Below are the elastic constant C12, band gap and basal-plane thermal expansion coefficient at 300 K of 7 crystals of space group R-3m that contain sulfur. All values come from PBEsol calculations run in VASP 6.6.1.

```
crystal	C12 (GPa)	band gap (eV)	basal-plane thermal expansion coefficient at 300 K (×10⁻⁶/K)
CsLaS2	24	2.3	11
NaYS2	29	2.1	12
RbLuS2	24	2.1	12
CsYS2	24	2.0	13
InTlS2	38	0.4	9
NaTiS2	33	0.0	17
PbSnS2	30	0.0	22
```

With some exceptions, the crystals whose band gap is larger show a lower elastic constant C12. Against this trend, NaYS2 has a larger band gap than CsYS2 (2.1 eV and 2.0 eV), but its elastic constant C12 of 29 GPa is higher than the 24 GPa of CsYS2.